## Calculated formation energy and maximum atomic spin moment of crystals of space group I4/mmm

Using VASP 6.6.1 with PBE+U, formation energy and maximum atomic spin moment were computed for 13 crystals of space group I4/mmm, and these values make up the table below. Mean atomic masses need no calculation of this kind, since they follow from the formula.

```
crystal,formation energy (eV/atom),max. spin moment of an atom (μB),mean atomic mass (u)
Sr3Co2O5F2,-2.618,2.07,41.6
Sr5Co2MoO10,-2.358,2.22,45.1
CsK2Mn2F7,-3.009,4.66,37.8
SrCo6O8,-1.366,2.58,37.9
Ca3Fe2O6,-2.579,4.13,29.8
CsRb2Fe2F7,-2.809,3.77,45.7
La4Mn3O10,-3.053,4.22,51.8
SrLu2MnF10,-4.085,4.69,48.7
Y2Mn3Ag2O10,-2.074,3.18,42.3
Mn2Pb3O7,-1.589,3.44,70.3
Ba3Fe2O6,-2.484,4.13,56.3
Sr3Fe2O6,-2.551,4.13,42.8
Y2V3Ag2O10,-2.448,1.03,41.6
```

At the top of the range stands SrCo6O8, with a formation energy of -1.366 eV/atom. At the bottom stands SrLu2MnF10, with -4.085 eV/atom. Next, set formation energy against maximum atomic spin moment. On the whole, the crystals with a higher formation energy are those with a smaller maximum atomic spin moment. Compare Mn2Pb3O7 with Sr3Co2O5F2. With -1.589 eV/atom against -2.618 eV/atom, Mn2Pb3O7 has the higher formation energy, and still its maximum atomic spin moment is larger: 3.44 μB against 2.07 μB. Among the crystals, 10 contain oxygen. Their mean formation energy is -2.312 eV/atom, while that of the others is -3.301 eV/atom.